Volume per atom, Young's modulus and formation energy for a set of crystals that contain nitrogen

The following table gathers 12 crystals that contain nitrogen, together with their volume per atom, Young's modulus and formation energy as calculated at the PET-MAD-S 1.6+D3(BJ) level in UPET. Unlike the other columns, the mean atomic mass was not calculated but simply follows from the formula of each crystal.

```
crystal        structure  volume per atom (Å³)  Young's modulus (GPa)  formation energy (eV/atom)  mean atomic mass (u)
Sc5Al3N8            Cmm2                 10.07                    419                     -1.9458                    26
CaMoN2          P6_3/mmc                 11.12                    388                     -1.1796                    41
Sc2BiN3             Immm                 12.92                    288                     -1.1885                    57
MgZn3Si2Ge2N8         P1                 10.78                    276                     -0.8294                    33
Mg2SiSnN4            I-4                 12.07                    218                     -0.9723                    31
YGa4InN6              Cm                 12.78                    197                     -0.7910                    47
YAlGa3In3N8           Pm                 13.44                    172                     -0.6680                    49
AlB5PN5               Cm                 11.63                    136                     -1.0257                    15
GaIn2As2N          I-4m2                 21.49                     97                     -0.1932                    77
AlB3P2N2          P2_1/m                 13.13                     77                     -0.3623                    19
Sn2BrN            Pmn2_1                 22.63                     52                     -0.2159                    83
HgH4C3Br2N           P-1                 15.19                     14                     -0.2693                    38
```

The Young's modulus is highest for Sc5Al3N8, at 419 GPa, and lowest for HgH4C3Br2N, at 14 GPa. As a rule, though not without exceptions, the crystals whose Young's modulus is higher are those whose formation energy is lower. Contrary to this tendency, MgZn3Si2Ge2N8 has a higher Young's modulus than AlB5PN5 (276 GPa against 136 GPa), while its formation energy is higher (-0.8294 eV/atom against -1.0257 eV/atom).